## Computed density and maximum zone-centre phonon frequency without LO shift of crystals of space group R3m

We calculated the density and maximum zone-centre phonon frequency without LO shift of 10 crystals of space group R3m. The method was MACE-MPA-0+D3(BJ), and the program was MACE. The results are in the table. The mean atomic mass came from the formula alone, not from the calculations.

| crystal | density (g/cm³) | max. phonon at Γ, no LO shift (cm⁻¹) | mean atomic mass (u) |
|---|---|---|---|
| ZnPbTeSe | 6.147 | 194 | 119.8 |
| Zn2Be3Cd2Se7 | 5.118 | 548 | 66.8 |
| GeSnP2 | 4.189 | 380 | 63.3 |
| MgCd4Te2Se3 | 5.204 | 252 | 96.6 |
| SiPbAs2 | 5.872 | 374 | 96.3 |
| Mg2ZnCdO4 | 5.770 | 559 | 36.3 |
| RbNaCl2O8 | 2.482 | 1119 | 25.6 |
| BiSb3Te3Se3 | 6.755 | 186 | 119.4 |
| ZnCdSeS | 4.989 | 293 | 72.2 |
| BaYbPCl | 5.317 | 234 | 94.2 |

A higher mean atomic mass generally went with a lower maximum zone-centre phonon frequency without LO shift. This was a tendency, not a strict rule. ZnPbTeSe went against this. Its mean atomic mass was higher than that of BiSb3Te3Se3 (119.8 u against 119.4 u). Yet its maximum zone-centre phonon frequency without LO shift was higher: 194 cm⁻¹ against 186 cm⁻¹. The 3 crystals that contain tellurium had a mean maximum zone-centre phonon frequency without LO shift of 211 cm⁻¹. The others averaged 501 cm⁻¹.